# Point defects in crystals that contain oxygen compared by distance to the site's neighbours, substitution energy and change in volume per atom

We calculated the distance to the site's neighbours, substitution energy and change in volume per atom for 12 point defects in crystals that contain oxygen, using MACE-MPA-0 in MACE 0.3.16, and collected the results in the table that follows.

| crystal | crystal structure | defect | mean distance to neighbours (Å) | substitution energy (eV) | change in volume (%) |
|---|---|---|---|---|---|
| Y2Si2O7 | C2/m | Ti-doped, cell of 44 atoms | 2.062 | 2.55 | -3.0 |
| Ga4InCu3O8 | Pmm2 | Si-doped, cell of 32 atoms | 1.847 | -1.38 | -1.7 |
| NaScO2 | R-3m | Zn-doped, +4.5% biaxial strain in the (0001) plane, cell of 28 atoms | 2.397 | 2.63 | -1.2 |
| Ca2SnO4 | Pbam | Ge-doped, cell of 56 atoms | 2.009 | 0.43 | -1.2 |
| Ba2ZrSnO6 | Fm-3m | N-doped, cell of 40 atoms | 2.075 | 4.79 | 0.2 |
| AlRuO4 | P2_1/c | N-doped, cell of 36 atoms | 2.014 | 3.94 | 0.7 |
| ZnO | zinc blende | Pt-doped, cell of 32 atoms | 2.179 | 4.81 | 1.1 |
| LuScSi2O7 | C2 | Ca-doped, cell of 44 atoms | 2.365 | 2.25 | 2.2 |
| ScGaIn2O6 | R3 | Pb-doped, cell of 40 atoms | 2.234 | 2.88 | 3.0 |
| ZnAl2O4 | spinel | S-doped, cell of 28 atoms | 2.229 | 4.43 | 3.7 |
| SiO2 | P4_12_12 | Sb-doped, cell of 24 atoms | 1.997 | 5.86 | 4.2 |
| GeO2 | Pbcn | P-doped, cell of 24 atoms | 2.099 | 5.85 | 14.8 |

Looking across the table, a higher substitution energy tends to come with a larger change in volume per atom. An exception is N-doped Ba2ZrSnO6: its substitution energy is higher than that of Ca-doped LuScSi2O7 (4.79 eV against 2.25 eV), yet its change in volume per atom is smaller (0.2 % against 2.2 %). Of all the crystals here, the change in volume per atom is largest for P-doped GeO2 (14.8 %) and smallest for Ti-doped Y2Si2O7 (-3.0 %). With substitution energies of 5.86 eV and 5.85 eV, Sb-doped SiO2 and P-doped GeO2 are practically level, while their changes in volume per atom, 4.2 % and 14.8 %, differ clearly. The defects here are neutral, and their energies are for atoms exchanged with the pure elements.